Crystals of two elements: density of states near the Fermi level and minimum optical phonon frequency

The table below lists the density of states near the Fermi level and minimum optical phonon frequency of 12 crystals of two elements. All values were calculated with PW91 using SIESTA.

```
crystal  structure  DOS within 0.2 eV of the Fermi level (states/eV per atom)  min. optical phonon at Γ (cm⁻¹)
Au5Sb          R32                                                      0.332                               46
Li5Zr2        R-3m                                                      0.747                               87
CoCu       WC type                                                      0.969                               96
ScAu2       I4/mmm                                                      0.359                              103
BaSi2    CdI2 type                                                      0.294                              138
WO2         rutile                                                      0.269                              138
ScCu2       I4/mmm                                                      0.380                              161
MnFe3         Pmm2                                                      1.155                              166
TiAl3       I4/mmm                                                      0.444                              192
Li2Sc       I4/mmm                                                      0.934                              244
CrSi2     fluorite                                                      0.508                              250
CoSi2     fluorite                                                      0.357                              326
```

Among the crystals in the table, CoSi2 has the highest minimum optical phonon frequency (326 cm⁻¹), and Au5Sb has the lowest minimum optical phonon frequency (46 cm⁻¹). For these crystals the density of states near the Fermi level does not follow the minimum optical phonon frequency in any clear way. The 3 crystals that contain silicon have a mean minimum optical phonon frequency of 238 cm⁻¹, while the others average 137 cm⁻¹.